Calculated mean nearest-neighbour distance and density of crystals that contain boron

Calculations with PET-OMat-S in UPET give the mean nearest-neighbour distance and density of the 18 crystals that contain boron listed below. Mean atomic masses are given by the formula of each crystal and are not results of the calculations.

| crystal | structure | mean nearest-neighbour distance (Å) | mean atomic mass (u) | density (g/cm³) |
|---|---|---|---|---|
| InBBiAs | R3m | 2.31 | 102.4 | 6.672 |
| Ru8Ge2BP | I4mm | 2.29 | 83.0 | 9.960 |
| TaNbB2 | Amm2 | 2.15 | 73.9 | 10.701 |
| BaRh2B2 | I4/mmm | 2.39 | 73.0 | 6.782 |
| InBAs2 | R3m | 2.24 | 68.9 | 5.389 |
| Sr2BBrN2 | R-3m | 2.07 | 49.0 | 3.657 |
| Al3B2As5 | R3m | 2.26 | 47.7 | 4.032 |
| Al2In2BP5 | Cm | 2.26 | 44.9 | 3.618 |
| Ga2InBN4 | P3m1 | 1.83 | 40.1 | 5.881 |
| B2SbP3 | Cmcm | 1.97 | 39.4 | 3.318 |
| FeCo3B4 | Pm | 1.96 | 34.5 | 7.309 |
| MnFeB2 | Pmn2_1 | 1.98 | 33.1 | 6.712 |
| InB3N4 | P-6m2 | 1.62 | 25.4 | 3.961 |
| VB2 | R-3m | 1.88 | 24.2 | 4.794 |
| Al5BP3N3 | Cm | 1.96 | 23.4 | 2.750 |
| B4AsPN2 | R3m | 1.71 | 22.1 | 3.940 |
| AlInB6N8 | Cm | 1.56 | 19.9 | 3.977 |
| ScAl2B5N8 | Cm | 1.66 | 16.6 | 3.428 |

The mean atomic mass and the mean nearest-neighbour distance tend to rise together: a higher mean atomic mass usually comes with a larger mean nearest-neighbour distance. Compare Ga2InBN4 with MnFeB2: a higher mean atomic mass for Ga2InBN4 (40.1 u against 33.1 u) comes with a smaller mean nearest-neighbour distance (1.83 Å against 1.98 Å). The largest mean nearest-neighbour distance belongs to BaRh2B2 (2.39 Å), the smallest mean nearest-neighbour distance to AlInB6N8 (1.56 Å).